## Density and volume per atom for a set of crystals with the fluorite structure that contain fluorine

We report the density and volume per atom of 7 crystals with the fluorite structure that contain fluorine. The values were obtained from CHGNet 0.3.0 calculations in the chgnet package. The calculations do not provide the mean atomic mass. It is obtained from the formula of each crystal.

```
crystal  density (g/cm³)  volume per atom (Å³)  mean atomic mass (u)
PbF2                 7.5                18.015                  81.7
BaF2                 4.7                20.555                  58.4
CdF2                 6.0                13.822                  50.1
SrF2                 4.1                16.770                  41.9
TiF2                 4.1                11.648                  28.6
CaF2                 3.1                13.978                  26.0
MgF2                 3.3                10.424                  20.8
```

Crystals with a higher mean atomic mass tend to have a larger volume per atom as well. PbF2 and BaF2 run against this tendency. PbF2 has the higher mean atomic mass of the two (81.7 u against 58.4 u), yet its volume per atom is smaller (18.015 Å³ against 20.555 Å³).